We calculated the effective hole mass, shear modulus and transverse speed of sound of 9 crystals of space group Immm with PBEsol, using the unnamed plane-wave code, and the results are listed below.

```
crystal   hole mass (mₑ)  shear modulus (GPa)  transverse speed of sound (km/s)
KNa2Cl3              1.4                 12.3                               2.4
Mg2VO3               2.0                119.0                               5.2
Li9Bi2Sb             0.2                 24.5                               2.3
Y2Se3                0.4                 24.9                               2.3
Sc2AlN3              0.4                159.7                               6.1
SrZn2O3              1.0                 57.4                               3.1
Sc2TeS2              0.2                 32.2                               2.9
Mg3Te2Se             0.5                 35.6                               2.7
Sc4GaN5              0.4                143.8                               5.4
```

Among these crystals, Sc2AlN3 has the highest shear modulus (159.7 GPa) and KNa2Cl3 the lowest (12.3 GPa). If you compare pairs of crystals, the one with the higher transverse speed of sound mostly also has the higher shear modulus. Not every pair follows this. For KNa2Cl3 the transverse speed of sound is 2.4 km/s and the shear modulus is 12.3 GPa. For Y2Se3 they are 2.3 km/s and 24.9 GPa. So the higher transverse speed of sound here comes with the lower shear modulus. Crystals that contain scandium (3 of them) have a mean shear modulus of 111.9 GPa, whereas the other crystals average 45.6 GPa.